Below are the density of states near the Fermi level and Fermi velocity of 10 crystals that contain titanium. They were calculated with CP2K, using rev-vdW-DF2. All structures used here had been relaxed beforehand with PBEsol. The column for mean atomic mass was derived from the chemical formula, not calculated.

```
crystal,structure,DOS within 0.2 eV of the Fermi level (states/eV per atom),mean atomic mass (u),mean Fermi velocity (×10⁵ m/s)
TiInAu2,Heusler,0.5,139.2,4.1
TiInAg2,Heusler,0.6,94.6,3.8
TiInCu2,Heusler,0.5,72.4,4.4
TiNb,Cmmm,1.6,70.4,3.9
TiGe3,I4/mmm,0.6,66.4,4.6
TiGa3,I4/mmm,0.4,64.3,5.6
TiTaC2,R-3m,0.3,63.2,6.8
TiAl2Rh,P3m1,1.0,51.2,2.1
TiAl2Cu,P4/mmm,0.5,41.3,3.8
Ti2CN,R-3m,0.3,30.4,6.1
```

The highest Fermi velocity was found for TiTaC2, at 6.8 ×10⁵ m/s. The lowest Fermi velocity belonged to TiAl2Rh, at 2.1 ×10⁵ m/s. Fermi velocity and density of states near the Fermi level tended to move in opposite directions: where the Fermi velocity was higher, the density of states near the Fermi level was mostly lower. TiGe3 was an exception when compared with TiAl2Cu. Its Fermi velocity was higher, 4.6 ×10⁵ m/s against 3.8 ×10⁵ m/s, and yet its density of states near the Fermi level was higher, 0.6 states/eV per atom against 0.5 states/eV per atom. For TiInCu2 4.4 ×10⁵ m/s, TiInAg2 3.8 ×10⁵ m/s, TiInAu2 4.1 ×10⁵ m/s, in which one element moved down its group, the Fermi velocity did not follow a single direction.